We calculate the band gap, density and mean nearest-neighbour distance of 12 crystals that contain scandium. We use PBEsol and run the calculations in VASP. The table below shows the results. PBEsol tends to give band gaps that are smaller than measured ones.

| crystal | structure | band gap (eV) | density (g/cm³) | mean nearest-neighbour distance (Å) |
|---|---|---|---|---|
| Sc3BN4 | R-3m | 0.0 | 4.31 | 2.1128 |
| Sc6AlB2Sb | P4/mmm | 0.0 | 3.77 | 2.4780 |
| ScAl2BN4 | P-42m | 2.2 | 3.42 | 1.7680 |
| ScSnSbTe4 | F222 | 0.0 | 6.02 | 2.9431 |
| LaSc2Ga3N6 | P3m1 | 0.0 | 6.42 | 2.2088 |
| YScAl2O6 | P2_1/c | 3.3 | 4.17 | 1.8445 |
| Sc2O3 | R-3c | 4.2 | 3.96 | 2.0599 |
| YScNb2O8 | I-4 | 3.5 | 5.42 | 1.9399 |
| Sc2ZnSnN4 | Pm | 0.8 | 4.96 | 2.0507 |
| ScGa2InN4 | Cmmm | 0.0 | 6.81 | 2.1969 |
| ScGaCu2O4 | P-6m2 | 0.9 | 5.38 | 1.8852 |
| ScInW2O8 | P-3m1 | 3.1 | 5.09 | 1.8990 |

The mean nearest-neighbour distance ranges from 1.7680 Å for ScAl2BN4 to 2.9431 Å for ScSnSbTe4. The mean nearest-neighbour distance and the band gap tend to move in opposite directions. A larger mean nearest-neighbour distance usually goes with a smaller band gap. An exception is Sc2O3 against ScAl2BN4. Its mean nearest-neighbour distance is larger (2.0599 Å against 1.7680 Å), yet its band gap is larger (4.2 eV against 2.2 eV). Sc2O3 and Sc2ZnSnN4 have nearly the same mean nearest-neighbour distance, 2.0599 Å and 2.0507 Å. Their band gap differs clearly: 4.2 eV against 0.8 eV.